**Calculated defect formation energy and density of states near the Fermi level of point defects in crystals that contain tantalum**

Calculations with PBEsol in VASP 6.6.1 give the defect formation energy and density of states near the Fermi level of the 8 point defects in crystals that contain tantalum collected in the table.

```
crystal     crystal structure                                                       defect  defect formation energy (eV)  DOS within 0.4 eV of the Fermi level (states/eV per atom)
TaNbN2                  P-3m1                   N vacancy (next to 6 Nb), cell of 31 atoms                         3.243                                                       0.34
ZrHfTaSe6                   –  Se vacancy (next to 2 Ta and 1 Zr), sheet, cell of 26 atoms                         2.364                                                       0.34
Ti2TaAl5               P4/mmm                                 Ta vacancy, cell of 31 atoms                         1.662                                                       0.60
TaMnAl10                 P312                   Al vacancy (site 2 of 5), cell of 35 atoms                         1.490                                                       0.41
Ta3Nb3C2N4                 Cm          C vacancy (next to 2 Nb and 4 Ta), cell of 35 atoms                         1.361                                                       0.34
HfTaC2                 P4/mmm          C vacancy (next to 4 Hf and 2 Ta), cell of 31 atoms                         1.276                                                       0.26
TaB                 rock salt                                  B vacancy, cell of 31 atoms                         0.240                                                       0.24
TaWN2                    Imm2                                 Ta vacancy, cell of 31 atoms                         0.220                                                       0.23
```

No crystal in the table exceeds the Ta vacancy in Ti2TaAl5 in density of states near the Fermi level, which reaches 0.60 states/eV per atom there, and none falls below the Ta vacancy in TaWN2, at 0.23 states/eV per atom. As a rule, though not always, the crystals whose density of states near the Fermi level is higher are also those whose defect formation energy is higher. Not every pair fits, however. For the Ta vacancy in Ti2TaAl5 and the N vacancy in TaNbN2 the density of states near the Fermi level is 0.60 states/eV per atom and 0.34 states/eV per atom, and the defect formation energy is 1.662 eV and 3.243 eV, so the higher density of states near the Fermi level here goes with the lower defect formation energy. The defects are neutral, and their energies refer to atoms exchanged with the pure elements.